## Computed densities of states near the Fermi level across crystals of space group Pm-3m that contain oxygen

Calculations with PBEsol in FLEUR provided the densities of states near the Fermi level of 8 crystals of space group Pm-3m that contain oxygen, which are summarized in the table below. The geometries were taken from an earlier relaxation with r2SCAN. The mean atomic mass listed in the table is not a calculated result. It follows directly from the chemical formula.

```
crystal  DOS within 0.2 eV of the Fermi level (states/eV per atom)  mean atomic mass (u)
Sc3AlO                                                         0.7                 35.57
Sc3GaO                                                         0.6                 44.12
Sc3InO                                                         0.7                 53.14
NbO                                                            0.4                 54.45
Sr3InO                                                         0.9                 78.74
La3ScO                                                         1.0                 95.54
Ba3ZnO                                                         1.0                 98.67
Ba3InO                                                         1.0                108.56
```

There is a general tendency for the density of states near the Fermi level to be higher in crystals whose mean atomic mass is higher. Against this trend, NbO has a higher mean atomic mass than Sc3AlO (54.45 u versus 35.57 u), and still the density of states near the Fermi level of NbO is lower: 0.4 states/eV per atom against 0.7 states/eV per atom. Along the series Sc3AlO 0.7 states/eV per atom, Sc3GaO 0.6 states/eV per atom, Sc3InO 0.7 states/eV per atom, the steps down the group do not all shift the density of states near the Fermi level the same way.